Computed values of maximum atomic spin moment and maximum zone-centre phonon frequency without LO shift for crystals of space group P4/nmm

Listed here are the maximum atomic spin moment and maximum zone-centre phonon frequency without LO shift of 6 crystals of space group P4/nmm, each value calculated with PBE in VASP 6.6.1.

```
crystal  max. spin moment of an atom (μB)  max. phonon at Γ, no LO shift (cm⁻¹)
YTiSi                                0.24                                   292
CeClO                                0.98                                   402
CoCu                                 1.58                                   266
TiBrCl                               1.64                                   220
CoAg                                 1.75                                   255
CrBrCl                               3.78                                   190
```

I find that a higher maximum zone-centre phonon frequency without LO shift usually goes with a smaller maximum atomic spin moment here. I note CeClO and YTiSi as one departure from the rule. The maximum zone-centre phonon frequency without LO shift of CeClO (402 cm⁻¹) is higher than that of YTiSi (292 cm⁻¹), and still its maximum atomic spin moment, 0.98 μB, is larger than 0.24 μB. No crystal here has a maximum atomic spin moment above that of CrBrCl (3.78 μB) or below that of YTiSi (0.24 μB).